The table lists 6 crystals that contain gallium. For each crystal it gives the density and estimated Vickers hardness. All values were calculated with SevenNet-l3i5 in SevenNet.

| crystal | structure | density (g/cm³) | estimated Vickers hardness (GPa) |
|---|---|---|---|
| Al2Ga3InP6 | Pm | 3.60 | 5.9 |
| AlGa4SbP4 | Cm | 4.09 | 5.4 |
| Ga4SbAsP2 | I-4 | 4.75 | 5.0 |
| Ga4In2Sb4AsP | Pm | 5.25 | 3.0 |
| GaInSb2 | R3m | 5.33 | 2.2 |
| Ga2InSb3 | Cmc2_1 | 5.38 | 2.4 |

Ga2InSb3 has the highest density in the table, at 5.38 g/cm³. Al2Ga3InP6 has the lowest, at 3.60 g/cm³. Crystals with a higher density mostly have a lower estimated Vickers hardness. This is a tendency, not a strict rule. An exception: Ga2InSb3 has a density of 5.38 g/cm³, above the 5.33 g/cm³ of GaInSb2. Its estimated Vickers hardness, 2.4 GPa, is higher than the 2.2 GPa of GaInSb2.